**Table of volume per atom and minimum optical phonon frequency for crystals that contain titanium**

The table lists the volume per atom and minimum optical phonon frequency of 18 crystals that contain titanium. All values come from calculations with MACE-MPA-0 in MACE 0.3.16.

| crystal | volume per atom (Å³) | min. optical phonon at Γ (cm⁻¹) |
|---|---|---|
| TiSbTe2Se2 (Pm) | 30.8 | 46 |
| TiSiO4 (Ima2) | 23.1 | -82 |
| LaTiSe2N (I2_12_12_1) | 20.1 | 45 |
| TiFePd6 (P4/mmm) | 15.0 | 97 |
| TiVSi2 (P4/mmm) | 15.0 | 26 |
| TiCu (WC type) | 14.5 | 116 |
| Ti4AlInC2 (P-6m2) | 14.5 | 75 |
| LuTiSO2 (P4/mmm) | 14.3 | -206 |
| TiNiGe (P-62m) | 14.0 | 97 |
| Ti3Ni3Si2Ge (P-6) | 13.4 | 119 |
| NaHfTiBiO6 (F-43m) | 12.8 | -241 |
| TiMoN (Imma) | 12.2 | 120 |
| Y2TiCoO6 (P4/mmm) | 11.5 | -149 |
| Ti5SnN8 (R-3m) | 11.3 | -103 |
| Mg2TiSnO6 (R3) | 11.2 | 171 |
| HfTiN2O (Cm) | 11.1 | 36 |
| Hf4Ti4CN7 (Amm2) | 10.8 | 107 |
| HfTi2MoO8 (P422) | 10.6 | -66 |

Knowing the volume per atom of a crystal here says little about its minimum optical phonon frequency. The table places Mg2TiSnO6 at the top in minimum optical phonon frequency with 171 cm⁻¹ and NaHfTiBiO6 at the bottom with -241 cm⁻¹. The table lists imaginary frequencies as negative numbers. Any such entry means that the structure is unstable in this form.